The densities of states near the Fermi level shown below were computed for 6 crystals that contain tungsten using PW91 in FLEUR MaX-R8.1. Structural relaxation had been carried out beforehand with LDA, and these structures were used without change. The mean atomic mass listed in the table follows from the formula alone and was not computed.

```
crystal,structure,mean atomic mass (u),DOS within 0.2 eV of the Fermi level (states/eV per atom)
VWN2,P3m1,66,0.81
WMoN2,P3m1,77,0.62
TiZn6W,P4/mmm,78,0.35
ZrZn6W,P4/mmm,83,0.30
HfZn6W,P4/mmm,94,0.28
WB,I4_1/amd,97,0.30
```

At one end of the range stands VWN2, with a density of states near the Fermi level of 0.81 states/eV per atom, and at the other HfZn6W, with 0.28 states/eV per atom. On the whole, the density of states near the Fermi level is lower where the mean atomic mass is higher, although the trend is not strict. Not every pair follows this pattern. Although WB has a higher mean atomic mass than HfZn6W, 97 u versus 94 u, its density of states near the Fermi level of 0.30 states/eV per atom is higher than that of HfZn6W, which is 0.28 states/eV per atom. Averaged over the 3 crystals that contain zinc, the density of states near the Fermi level is 0.31 states/eV per atom, while the remaining crystals average 0.58 states/eV per atom.